## Computed values of volume per atom and formation energy, crystals of three elements

For 9 crystals of three elements, we calculated the volume per atom and formation energy with LDA, using GPAW. The results are collected in the following table.

```
crystal,structure,volume per atom (Å³),formation energy (eV/atom)
K2IBr,C2/m,35.628,-1.8813
AlInSe3,P6_3/mmc,23.380,-0.5612
TaPbSe2,P-6m2,23.034,-0.7053
Ge2TeSe,R-3m,22.882,-0.1608
Zn3CdSe4,Cm,22.809,-0.6191
KNbS3,Amm2,22.027,-1.1326
Ga2BP3,I-4m2,16.909,-0.2030
CaPd2P2,I4/mmm,15.923,-0.9425
ZrMoN2,P-3m1,10.552,-1.2674
```

The formation energy does not follow the volume per atom in any clear way in this set. Of all crystals here, ZrMoN2 comes out with the smallest volume per atom, 10.552 Å³. At the other end is K2IBr, with 35.628 Å³.

The volumes here come from LDA, which usually gives them slightly smaller than measured. The densities are therefore slightly too high.